# Results for cerium-doped crystals, distance to the site's neighbours and change in volume per atom

For 18 cerium-doped crystals, I calculated distance to the site's neighbours and change in volume per atom with PET-OMat-S in UPET, and the table collects them.

| crystal | crystal structure | defect | mean distance to neighbours (Å) | change in volume (%) |
|---|---|---|---|---|
| Si3N4 | P6_3/m | Ce-doped, cell of 28 atoms | 2.13 | 6.6 |
| Si2GeN4 | Pm | Ce-doped, cell of 28 atoms | 2.14 | 6.1 |
| SrTiO3 | cubic perovskite | Ce-doped, cell of 40 atoms | 2.14 | 5.2 |
| HfSi5N8 | Pm | Ce-doped, cell of 42 atoms | 2.16 | 3.6 |
| SiGeSnN4 | P2_1/m | Ce-doped, cell of 28 atoms | 2.19 | 2.1 |
| Al2O3 | R-3 | Ce-doped, cell of 40 atoms | 2.25 | 7.9 |
| Al3InO6 | R3 | Ce-doped, cell of 40 atoms | 2.25 | 5.9 |
| ScInO3 | R3c | Ce-doped, cell of 40 atoms | 2.28 | 1.0 |
| HfO2 | P2_1/c | Ce-doped, cell of 24 atoms | 2.28 | 3.3 |
| LaAgO2 | R-3m | Ce-doped, cell of 28 atoms | 2.31 | -1.3 |
| Sn3N4 | Fd-3m | Ce-doped, cell of 28 atoms | 2.33 | 2.4 |
| In2O3 | R-3c | Ce-doped, cell of 30 atoms | 2.33 | 2.2 |
| MoN | P6_3/mmc | Ce-doped, cell of 32 atoms | 2.36 | 2.9 |
| HfN | rock salt | Ce-doped, cell of 32 atoms | 2.38 | 2.2 |
| CaF2 | fluorite | Ce-doped, cell of 24 atoms | 2.47 | 3.5 |
| La2O3 | P-3m1 | Ce-doped, cell of 30 atoms | 2.47 | -0.6 |
| Cs2LiLuCl6 | Fm-3m | Ce-doped, cell of 40 atoms | 2.74 | 2.0 |
| LaAuPb | P6_3mc | Ce-doped, cell of 24 atoms | 3.53 | 0.1 |

Of all entries, Ce-doped Al2O3 shows the largest change in volume per atom, 7.9 %, and Ce-doped LaAgO2 the smallest, -1.3 %. Crystals with a larger change in volume per atom mostly have a smaller distance to the site's neighbours, though not in every case.

An exception shows up with Ce-doped CaF2, whose change in volume per atom of 3.5 % is larger than that of Ce-doped ScInO3 (1.0 %). Its distance to the site's neighbours, 2.47 Å, is nonetheless larger than the 2.28 Å of Ce-doped ScInO3. Mean change in volume per atom: -0.6 % for the 3 crystals that contain lanthanum, 3.8 % for all the others.